### Calculated defect formation energy, gap between filled and empty levels and maximum atomic spin moment for gallium vacancies in crystals that contain nitrogen

The table lists the defect formation energy, gap between filled and empty levels and maximum atomic spin moment of 13 gallium vacancies in crystals that contain nitrogen, calculated with PBEsol in Quantum ESPRESSO.

| crystal | crystal structure | defect | defect formation energy (eV) | gap between filled and empty levels (eV) | max. spin moment of an atom (μB) |
|---|---|---|---|---|---|
| ScGaN2 | R-3m | Ga vacancy, cell of 27 atoms | 5.63 | 0.000 | 0.106 |
| YGaN2 | P-4m2 | Ga vacancy, cell of 31 atoms | 5.91 | 0.000 | 0.261 |
| Sc2GaN3 | P3m1 | Ga vacancy (site 1 of 2), cell of 35 atoms | 6.59 | 0.000 | 0.514 |
| AlGa3In4N8 | P-4 | Ga vacancy (site 2 of 2), cell of 31 atoms | 7.10 | 0.000 | 0.198 |
| AlGa3In2N6 | Cm | Ga vacancy (site 3 of 3), cell of 23 atoms | 7.38 | 0.000 | 0.511 |
| Al2Ga2InN5 | Cm | Ga vacancy (site 2 of 2), cell of 29 atoms | 7.43 | 0.218 | 0.482 |
| ScGaInN3 | Imm2 | Ga vacancy, −2.4% biaxial strain in the (001) plane, cell of 29 atoms | 7.43 | 0.034 | 0.507 |
| GaIn2N3 | Imm2 | Ga vacancy, cell of 29 atoms | 7.48 | 0.093 | 0.469 |
| GaInN2 | Pmc2_1 | Ga vacancy, cell of 31 atoms | 7.54 | 0.093 | 0.464 |
| Al2Ga3N5 | Cm | Ga vacancy (site 1 of 3), cell of 29 atoms | 7.57 | 0.486 | 0.453 |
| GaAl3N4 | C222 | Ga vacancy, −2.4% biaxial strain in the (110) plane, cell of 31 atoms | 7.57 | 0.243 | 0.468 |
| AlGa5N6 | P31m | Ga vacancy (site 1 of 2), cell of 35 atoms | 7.61 | 0.058 | 0.465 |
| GaAlN2 | P3m1 | Ga vacancy, cell of 35 atoms | 7.64 | 0.098 | 0.430 |

As a tendency, the gap between filled and empty levels was larger for crystals with a higher defect formation energy. The Ga vacancy in AlGa5N6 was an exception when compared with the Ga vacancy in Al2Ga2InN5. Its defect formation energy was higher, 7.61 eV against 7.43 eV, and yet its gap between filled and empty levels was smaller, 0.058 eV against 0.218 eV. The defect formation energy of the Ga vacancy in GaInN2 (7.54 eV) was close to that of the Ga vacancy in Al2Ga3N5 (7.57 eV). Their gap between filled and empty levels, however, was clearly different, at 0.093 eV and 0.486 eV. The defects were neutral, and their energies were for atoms exchanged with the pure elements.